## Point defects in crystals that contain tungsten: maximum gap near the Fermi level, change in volume per atom and distance to the site's neighbours

The table below lists the maximum gap near the Fermi level, change in volume per atom and distance to the site's neighbours of 6 point defects in crystals that contain tungsten, all calculated with HISS in the unnamed plane-wave code.

| crystal | crystal structure | defect | max. gap near the Fermi level (eV) | change in volume (%) | mean distance to neighbours (Å) |
|---|---|---|---|---|---|
| ZnWO4 | P2/c | Mo-doped, cell of 24 atoms | 4.981 | −0.1 | 1.92 |
| MgWO4 | P2/c | S-doped, cell of 24 atoms | 4.029 | 9.6 | 2.15 |
| BaWO4 | I4_1/a | S-doped, cell of 24 atoms | 5.324 | 5.0 | 2.18 |
| SrWO4 | I4_1/a | Sc-doped, cell of 24 atoms | 3.598 | −9.9 | 2.30 |
| CaWO4 | I4_1/a | Lu-doped, cell of 24 atoms | 3.585 | −4.8 | 2.33 |
| WSi2 | P6_222 | 2.78% Sn | 0.467 | 1.3 | 2.68 |

There is a general tendency for the maximum gap near the Fermi level to be smaller in crystals whose distance to the site's neighbours is larger. Counterexample: S-doped BaWO4, distance to the site's neighbours 2.18 Å, maximum gap near the Fermi level 5.324 eV, against Mo-doped ZnWO4, distance to the site's neighbours 1.92 Å, maximum gap near the Fermi level 4.981 eV. The distance to the site's neighbours is larger for S-doped BaWO4, the maximum gap near the Fermi level larger. Of all entries, S-doped BaWO4 has the largest maximum gap near the Fermi level at 5.324 eV, and WSi2 with 2.78% Sn has the smallest maximum gap near the Fermi level at 0.467 eV.